For 13 crystals of space group Pm-3m that contain oxygen, the table gives the lattice parameter a, bulk modulus, minimum optical phonon frequency and Young's modulus as calculated with SevenNet-l3i5 using SevenNet.

\begin{tabular}{lrrrr}
\hline
crystal & a (Å) & bulk modulus (GPa) & min. optical phonon at Γ (cm⁻¹) & Young's modulus (GPa) \\
\hline
ZnCu3O4 & 4.2566 & 168.14 & 124.7 & 132.16 \\
ZnSn3O4 & 4.9547 & 136.25 & -350.8 & 63.05 \\
Ca3ZnO4 & 4.7293 & 117.45 & -187.6 & 174.48 \\
MgSc3O & 4.4850 & 100.99 & 82.9 & 99.55 \\
Sc3CuO & 4.3236 & 88.87 & 58.0 & 108.94 \\
Sc3ZnO & 4.3834 & 86.25 & -36.2 & 96.98 \\
Cd3SiO & 4.5638 & 65.41 & -79.9 & 27.54 \\
La3InO & 5.1142 & 63.67 & 29.6 & 48.53 \\
La3ZrO & 5.0834 & 62.30 & 45.9 & 48.47 \\
La3SnO & 5.0690 & 61.42 & 15.1 & 45.60 \\
Ca3SnO & 4.8500 & 57.16 & 106.8 & 81.07 \\
Sr3MgO & 5.3762 & 31.14 & 81.9 & 43.96 \\
Ca3MgO & 5.0298 & 30.92 & 129.9 & 49.73 \\
\hline
\end{tabular}

Crystals with a larger lattice parameter a tend to have a lower Young's modulus, though not in every case. Compared with Cd3SiO, La3InO has the larger lattice parameter a (5.1142 Å against 4.5638 Å) and still the higher Young's modulus (48.53 GPa against 27.54 GPa). The tendency also fails for Ca3ZnO4 compared with Sc3ZnO. Although Ca3ZnO4 has a larger lattice parameter a, 4.7293 Å against 4.3834 Å, its Young's modulus is higher: 174.48 GPa against 96.98 GPa. Crystals that contain scandium, 3 in number, average 4.3973 Å in lattice parameter a. The remaining ones average 4.9027 Å.

Phonon frequencies printed with a minus sign are imaginary. They show that the structure cannot remain stable in this form.